## Effective hole mass, density and band gap of crystals that contain selenium

Below are 12 crystals that contain selenium. Their effective hole mass, density and band gap were calculated with r2SCAN+D3(BJ). The program was VASP 6.6.1. The column with the mean atomic mass needs no calculation. The formula determines it.

| crystal | structure | mean atomic mass (u) | hole mass (mₑ) | density (g/cm³) | band gap (eV) |
|---|---|---|---|---|---|
| P2Se3 | P2_1/c | 59.77 | 1.114 | 3.940 | 1.954 |
| ZrHf4Se10 | C2/m | 106.33 | 0.549 | 7.012 | 0.753 |
| Ga4TeSe3 | Cm | 80.43 | 0.299 | 5.130 | 1.131 |
| ZrHf2Se4S2 | Cm | 92.02 | 0.306 | 6.285 | 0.889 |
| W2Se3S | Pmc2_1 | 106.11 | 0.778 | 8.845 | 1.084 |
| WTeSe | P6_3mc | 130.14 | 0.931 | 9.467 | 0.933 |
| GaIn3TeSe3 | Pm | 97.34 | 0.217 | 5.433 | 0.656 |
| NaSbP2Se6 | C2 | 68.05 | 1.050 | 4.265 | 1.427 |
| Sb6Te7Se2 | C2/m | 118.78 | 0.112 | 6.249 | 0.338 |
| In2TeSe | P-3m1 | 109.05 | 0.178 | 5.528 | 0.627 |
| Bi2Sb2Te5Se | C2/m | 137.85 | 0.139 | 6.931 | 0.300 |
| TiSn3Se4S4 | P-3m1 | 70.68 | 0.549 | 4.955 | 0.501 |

WTeSe has the highest density, with 9.467 g/cm³. P2Se3 has the lowest, with 3.940 g/cm³. The mean atomic mass and the density tend to rise together. There may be exceptions. The tendency does not hold for Sb6Te7Se2 and W2Se3S. The mean atomic mass of Sb6Te7Se2 is 118.78 u, that of W2Se3S is 106.11 u. The density of Sb6Te7Se2 is 6.249 g/cm³, that of W2Se3S is 8.845 g/cm³, so it is lower for Sb6Te7Se2. The atoms of Sb6Te7Se2 are heavier than those of W2Se3S. Yet Sb6Te7Se2 has the lower density. The reason is the volume per atom: 31.563 Å³ for Sb6Te7Se2, 19.922 Å³ for W2Se3S. The extra volume more than makes up for the heavier atoms.